Table of maximum atomic spin moment, density and lattice parameter a for crystals of space group P3m1 that contain nitrogen

For each of 9 crystals of space group P3m1 that contain nitrogen, the table shows the maximum atomic spin moment, density and lattice parameter a. These figures were computed with PBE, using VASP.

| crystal | max. spin moment of an atom (μB) | density (g/cm³) | a (Å) |
|---|---|---|---|
| EuSiN2 | 6.51 | 6.15 | 3.2438 |
| EuSnN2 | 6.34 | 6.75 | 3.7553 |
| ZrHfCr4N6 | 2.73 | 7.80 | 3.0998 |
| ZrCrMoN3 | 2.42 | 7.49 | 3.1220 |
| TiVCrN3 | 2.40 | 5.89 | 2.9686 |
| HfTiCrN3 | 2.17 | 8.83 | 3.0928 |
| TiTa2CrN4 | 1.96 | 8.74 | 3.1620 |
| CrFeN2 | 1.72 | 5.61 | 3.0225 |
| TiNbCN | 0.13 | 6.37 | 3.0091 |

Among these crystals, EuSnN2 has the largest lattice parameter a (3.7553 Å) and TiVCrN3 the smallest lattice parameter a (2.9686 Å). Crystals with a larger maximum atomic spin moment tend to have a larger lattice parameter a as well. Not every crystal fits. ZrHfCr4N6 has the larger maximum atomic spin moment (2.73 μB, against 1.96 μB for TiTa2CrN4) but the smaller lattice parameter a (3.0998 Å, against 3.1620 Å). The 6 crystals that contain chromium have a mean lattice parameter a of 3.0779 Å. For the others, the mean is 3.3361 Å.